The table lists the surface energy, work function and density of states near the Fermi level of 11 films that contain phosphorus, calculated with LDA in VASP.

```
crystal,crystal structure,film,surface energy (J/m²),work function (eV),DOS within 0.2 eV of the Fermi level (states/eV per atom)
Ta2AsP(010),Imm2,5.0 Å,3.0,4.76,0.898
Nb2AsP(010),Imm2,5.1 Å,2.9,4.65,0.917
MoP(11-20),WC type,8.0 Å,2.9,4.76,0.936
TaNbAsP(100),Imm2,10.0 Å,2.8,4.86,0.561
WP(100),Pnma,8.5 Å,2.6,5.16,0.543
MnNiP(010),Pnma,5.2 Å,2.4,5.02,0.911
WP2(010),Cmc2_1,11.1 Å,1.8,5.10,0.378
MnRhP4(110),P2/m,9.7 Å,1.7,5.27,0.545
Mo2P2O(0001),R-3m,6.2 Å,1.2,5.05,0.960
ZnSiAsP(11-20),R3m,5.7 Å,0.9,5.47,0.326
PdPTe(010),Cm,5.4 Å,0.9,4.94,0.610
```

The density of states near the Fermi level is highest for Mo2P2O(0001) (0.960 states/eV per atom) and lowest for ZnSiAsP(11-20) (0.326 states/eV per atom). In most of the table, where the work function is larger, the density of states near the Fermi level is lower. Compare Mo2P2O(0001) (work function 5.05 eV, density of states near the Fermi level 0.960 states/eV per atom) with Ta2AsP(010) (work function 4.76 eV, density of states near the Fermi level 0.898 states/eV per atom). The work function is larger for Mo2P2O(0001), but the density of states near the Fermi level is higher, contrary to the tendency.